## Band gap, effective hole mass, volume per atom and effective electron mass for a set of crystals that contain germanium

This table collects calculated band gap, effective hole mass, volume per atom and effective electron mass for 6 crystals that contain germanium. The calculations were carried out in VASP 6.6.1 with PBEsol. The band gaps here come from PBEsol, which usually underestimates them compared with measurement.

```
crystal	structure	band gap (eV)	hole mass (mₑ)	volume per atom (Å³)	electron mass (mₑ)
Hf2SiGeO8	P-1	2.802	1.98	10.4	0.734
Si7GeC8	R3m	1.417	0.62	10.5	0.449
Ge2SnO4	Pbam	1.396	1.07	14.4	0.495
Ge3SnO8	C2/m	1.206	1.33	10.1	0.207
GeSnO4	I4_1md	1.044	1.35	10.8	0.193
Mg2Ge3Sn3O8	Pm	0.820	3.09	14.1	0.429
```

Crystals whose band gap is larger mostly turn out to have a larger effective electron mass as well. Si7GeC8 and Ge2SnO4 are a case where the tendency fails, since Si7GeC8 has the larger band gap (1.417 eV compared with 1.396 eV) but an effective electron mass that is smaller (0.449 mₑ compared with 0.495 mₑ). The band gap ranges from 0.820 eV for Mg2Ge3Sn3O8 up to 2.802 eV for Hf2SiGeO8.